Calculations with HSE03 in the unnamed code give the band gaps shown here. The set holds 8 crystals of space group R3m. The structures were relaxed beforehand with PBE, a different method. The calculations do not give the mean atomic mass. It follows directly from the formula.

| crystal | mean atomic mass (u) | band gap (eV) |
|---|---|---|
| Al2In3As5 | 77.30 | 0.7 |
| PbTiO3 | 60.61 | 3.4 |
| Ga5As2P3 | 59.14 | 1.6 |
| ZnGaTlO4 | 57.64 | 1.5 |
| ZnCdO2 | 52.45 | 1.2 |
| Ga4P3N | 48.23 | 0.0 |
| InGaZnO4 | 44.85 | 2.6 |
| Al4P3N | 26.86 | 1.0 |

Band gap and mean atomic mass do not follow each other in any clear way in this set. At the top of the range is PbTiO3, with the largest band gap: 3.4 eV. At the bottom is Ga4P3N, with 0.0 eV. A mean band gap of 2.2 eV holds for the 4 crystals that contain oxygen. The remaining crystals average 0.8 eV.